Using UPET 0.3.1, the lattice parameter a and density of the 7 crystals of space group I4/mmm that contain thallium collected in this table were computed with PET-MAD-S 1.6. The mean atomic mass is not a calculated result but follows directly from the chemical formula.

<table>
<tr><th>crystal</th><th>a (Å)</th><th>density (g/cm³)</th><th>mean atomic mass (u)</th></tr>
<tr><td>TlCu2Te2</td><td>4.00</td><td>7.87</td><td>117.33</td></tr>
<tr><td>TlCu2Se2</td><td>3.86</td><td>7.66</td><td>97.88</td></tr>
<tr><td>Ba2Tl2CuO6</td><td>3.86</td><td>7.98</td><td>76.63</td></tr>
<tr><td>TlNi2S2</td><td>3.80</td><td>7.03</td><td>77.18</td></tr>
<tr><td>Tl2CuPb2O6</td><td>3.78</td><td>10.00</td><td>89.34</td></tr>
<tr><td>Tl2BC2</td><td>3.68</td><td>9.56</td><td>88.72</td></tr>
<tr><td>Cr2Tl</td><td>3.13</td><td>11.12</td><td>102.79</td></tr>
</table>

Of all entries, Cr2Tl has the smallest lattice parameter a at 3.13 Å, whereas TlCu2Te2 reaches 4.00 Å, the largest lattice parameter a listed. Crystals with a larger lattice parameter a tend to have a lower density. This does not hold for TlCu2Te2 compared with TlNi2S2. With a larger lattice parameter a, 4.00 Å versus 3.80 Å, TlCu2Te2 nonetheless has a higher density, 7.87 g/cm³ versus 7.03 g/cm³. The 4 crystals that contain copper have a mean lattice parameter a of 3.88 Å, compared with 3.54 Å for the rest.